Volume per atom and formation energy calculated for crystals of space group Immm

Listed below are the volume per atom and formation energy of 15 crystals of space group Immm. The values were calculated with MACE at the MACE-MPA-0 level.

```
crystal	volume per atom (Å³)	formation energy (eV/atom)
Ca3Al2Si2	24.352	-0.44
In3Cu	23.178	0.06
Au8S	19.698	0.21
V3GeS8	18.043	-0.54
Sc2AlSi2	17.536	-0.68
ZnSn2O3	16.520	-1.24
ZnAl2	16.175	0.04
Al2Cu	14.577	-0.06
Ni2Pt	12.681	-0.07
Ni2Mo	12.413	-0.08
Zr3SiO8	11.918	-3.19
TiGeO4	11.678	-2.39
Ti2TaNbO8	11.488	-2.96
Ti3GeO8	10.446	-2.82
HfTi4N5	10.059	-1.78
```

In most cases, the volume per atom is larger where the formation energy is higher. One counterexample is found in ZnAl2, whose formation energy is higher than that of Ca3Al2Si2 (0.04 eV/atom against -0.44 eV/atom) while its volume per atom is smaller (16.175 Å³ against 24.352 Å³). Averaged over the 4 crystals that contain titanium, the volume per atom amounts to 10.918 Å³. The average over the rest of the table is 17.008 Å³. With 24.352 Å³, the volume per atom of Ca3Al2Si2 is the largest in the set. The smallest volume per atom, 10.059 Å³, is calculated for HfTi4N5.